## Density and mean nearest-neighbour distance across crystals that contain indium

For this table we took 11 crystals that contain indium and ran PBE calculations in VASP to get their density and mean nearest-neighbour distance. Mean atomic mass was taken straight from the formula rather than from the calculations. Whether each of these crystals can be made was not something these calculations could answer, and some of them exist only on paper.

| crystal | mean atomic mass (u) | density (g/cm³) | mean nearest-neighbour distance (Å) |
|---|---|---|---|
| Al3InO6 (Cm) | 29.18 | 4.5 | 1.8541 |
| ScZnInC2 (P-4m2) | 49.84 | 5.3 | 2.2741 |
| In2CdTe2Se2 (Ama2) | 107.88 | 5.3 | 2.7041 |
| NaIn3 (Fm-3m) | 91.86 | 5.7 | 3.2694 |
| In2Se3 (R-3c) | 93.31 | 5.8 | 2.7325 |
| AlGaIn2N4 (Fmm2) | 47.80 | 5.9 | 1.9861 |
| InAgO (P4_222) | 79.56 | 6.2 | 2.1555 |
| ZrIn2SnO6 (R32) | 53.56 | 6.4 | 2.0993 |
| InTlSe2 (I4/mcm) | 119.29 | 6.6 | 2.8595 |
| Al3InAg4 (P-6m2) | 78.41 | 7.2 | 2.8332 |
| In2Cu (I4/mcm) | 97.73 | 7.9 | 2.8172 |

Of all the crystals, NaIn3 had the largest mean nearest-neighbour distance, 3.2694 Å, and Al3InO6 had the smallest mean nearest-neighbour distance, 1.8541 Å. When we lined up mean nearest-neighbour distance against mean atomic mass, the crystals with a larger mean nearest-neighbour distance mostly had a higher mean atomic mass too, though not in every case. Take NaIn3 and In2CdTe2Se2. NaIn3 had a larger mean nearest-neighbour distance (3.2694 Å vs. 2.7041 Å) but a lower mean atomic mass (91.86 u vs. 107.88 u), which went against the trend. The mean nearest-neighbour distance alone did not settle the mean atomic mass. InTlSe2 at 2.8595 Å and Al3InAg4 at 2.8332 Å were close in mean nearest-neighbour distance, yet their mean atomic masses were 119.29 u and 78.41 u.